The table below lists the distance to the site's neighbours and change in volume per atom of 7 point defects in crystals that contain titanium, as calculated with MACE-MPA-0 in MACE.

| crystal | crystal structure | defect | mean distance to neighbours (Å) | change in volume (%) |
|---|---|---|---|---|
| TiAu2 | I4/mmm | Hf-doped, cell of 27 atoms | 2.866 | 0.914 |
| TiSb2 | I4/mcm | As-doped, cell of 24 atoms | 2.848 | -1.142 |
| TiTaAl12Mo2 | I4/mmm | Ge-doped, cell of 32 atoms | 2.762 | 0.046 |
| HfTiW4 | F-43m | 25% Nb | 2.685 | 1.537 |
| Ti2SeS | Imm2 | 12.5% Te | 2.656 | 1.680 |
| Ti3CrN4 | Pm-3m | 6.25% Cl | 2.338 | 5.582 |
| SrTiO3 | P4/mmm | 8.33% N, +1% biaxial strain in the (001) plane | 1.937 | 0.954 |

The largest change in volume per atom in the table belongs to Ti3CrN4 with 6.25% Cl, at 5.582 %, and the smallest to As-doped TiSb2, at -1.142 %. By and large, the distance to the site's neighbours falls as the change in volume per atom rises in this table, so that a larger change in volume per atom usually means a smaller distance to the site's neighbours. Not every pair fits, however. For Ti2SeS with 12.5% Te and SrTiO3 with 8.33% N the change in volume per atom is 1.680 % and 0.954 %, and the distance to the site's neighbours is 2.656 Å and 1.937 Å, so the larger change in volume per atom here goes with the larger distance to the site's neighbours.